## Debye temperature, estimated Vickers hardness and longitudinal speed of sound of crystals that contain arsenic

Values: Debye temperature, estimated Vickers hardness and longitudinal speed of sound of 18 crystals that contain arsenic, obtained from PBEsol calculations run in VASP.

\begin{tabular}{lrrr}
\hline
crystal & elastic Debye temperature (K) & estimated Vickers hardness (GPa) & longitudinal speed of sound (km/s) \\
\hline
AlIn2SbAs2 (I-4m2) & 245.29 & 4.0 & 4.2 \\
AlInSbAs (P3m1) & 251.25 & 4.0 & 4.3 \\
In3As2P (Imm2) & 253.85 & 4.3 & 4.3 \\
AlIn3SbAsP2 (Cm) & 270.94 & 4.4 & 4.5 \\
Al3GaSb3As (Pm) & 287.72 & 4.6 & 4.7 \\
Al8Sb4As3P (I-4m2) & 331.52 & 5.1 & 5.3 \\
Al3GaSb2As2 (Pmm2) & 311.73 & 5.1 & 4.9 \\
Al4SbAs3 (P-43m) & 348.94 & 5.4 & 5.4 \\
Al4SbAs3 (Cm) & 348.93 & 5.4 & 5.4 \\
Al3BSb2As2 (Amm2) & 341.40 & 5.7 & 5.2 \\
Ga4Sb2AsP (Pm) & 303.26 & 5.7 & 4.6 \\
AlGa4As5 (I-4) & 340.52 & 6.4 & 5.0 \\
Al2GaAs2P (Cm) & 395.10 & 6.5 & 5.9 \\
Al4AsP3 (I-42m) & 483.61 & 6.7 & 7.2 \\
Ga4AsP3 (I-42m) & 404.36 & 7.7 & 5.8 \\
B6Sb5As (Cm) & 493.11 & 13.7 & 6.2 \\
BAs (wurtzite) & 681.90 & 19.6 & 7.8 \\
B4As3P (P-43m) & 741.33 & 20.4 & 8.3 \\
\hline
\end{tabular}

Broadly, longitudinal speed of sound and Debye temperature rise together, so a higher longitudinal speed of sound usually means a higher Debye temperature. Al3GaSb3As goes against this: its longitudinal speed of sound is higher than that of Ga4Sb2AsP (4.7 km/s against 4.6 km/s), yet its Debye temperature is lower (287.72 K against 303.26 K). The 4 crystals that contain boron have a mean longitudinal speed of sound of 6.9 km/s, the others one of 5.1 km/s. The highest longitudinal speed of sound belongs to B4As3P (8.3 km/s), the lowest to AlIn2SbAs2 (4.2 km/s).